Mean nearest-neighbour distance and elastic constant C11 in crystals that contain copper from calculations

The table below gives the mean nearest-neighbour distance and elastic constant C11 for 9 crystals that contain copper. All numbers come from PET-OMat-S calculations run in UPET.

| crystal | structure | mean nearest-neighbour distance (Å) | C11 (GPa) |
|---|---|---|---|
| MnGaCuPt | F-43m | 2.64 | 132 |
| CuAuSb | P4/nmm | 2.64 | 111 |
| Al9CuAg2 | P4/mmm | 2.81 | 100 |
| Cu4SnN4 | P-43m | 2.05 | 212 |
| CoCuAgSn | F-43m | 2.72 | 111 |
| Rb2CuPbBr6 | Fm-3m | 2.90 | 33 |
| Al2Cu5Rh | R-3m | 2.49 | 245 |
| CoCu3 | P4/mmm | 2.51 | 286 |
| Cu2Hg2N | P4/mmm | 2.26 | 175 |

CoCu3 has an elastic constant C11 of 286 GPa. This is the highest elastic constant C11 in the table. Rb2CuPbBr6 has the lowest elastic constant C11, at 33 GPa. Most crystals with a higher elastic constant C11 show a smaller mean nearest-neighbour distance. This does not have to hold for every pair. Comparing CoCu3 and Cu4SnN4 shows an exception. The elastic constant C11 is higher for CoCu3 (286 GPa) than for Cu4SnN4 (212 GPa). The mean nearest-neighbour distance, however, is larger for CoCu3 (2.51 Å) than for Cu4SnN4 (2.05 Å).